## Density and formation energy of crystals that contain titanium

The table lists the density and formation energy of 11 crystals that contain titanium. All values were calculated with PBEsol in Quantum ESPRESSO 7.5.

```
crystal,density (g/cm³),formation energy (eV/atom)
CaTiO3 (R3m),3.9,-3.214
Ca2TiVO6 (P4/mmm),4.2,-3.010
TiNbO4 (P-4m2),5.6,-2.767
Ti2GeO6 (C222),2.6,-2.566
LiTiO3 (P4mm),3.0,-2.297
HfTi2VS8 (P2/m),4.4,-1.192
TiMoCN (Pm),7.2,-0.893
Ti2AsC (R-3m),5.8,-0.889
Ti2PdRuGe4 (Pm),7.8,-0.414
TiRu2Mo (P4/mmm),10.1,-0.269
TiCu (R-3m),6.7,0.100
```

The formation energy ranges from -3.214 eV/atom for CaTiO3 to 0.100 eV/atom for TiCu. In most cases a higher density goes with a higher formation energy. This is a tendency, not a law.

Not every pair fits. For CaTiO3 the density is 3.9 g/cm³ and the formation energy is -3.214 eV/atom. For Ti2GeO6 they are 2.6 g/cm³ and -2.566 eV/atom. The formation energy of CaTiO3 is lower, although its density is higher. Of the crystals listed, 5 contain oxygen. Mean formation energy: -2.771 eV/atom. Mean for the remainder: -0.593 eV/atom.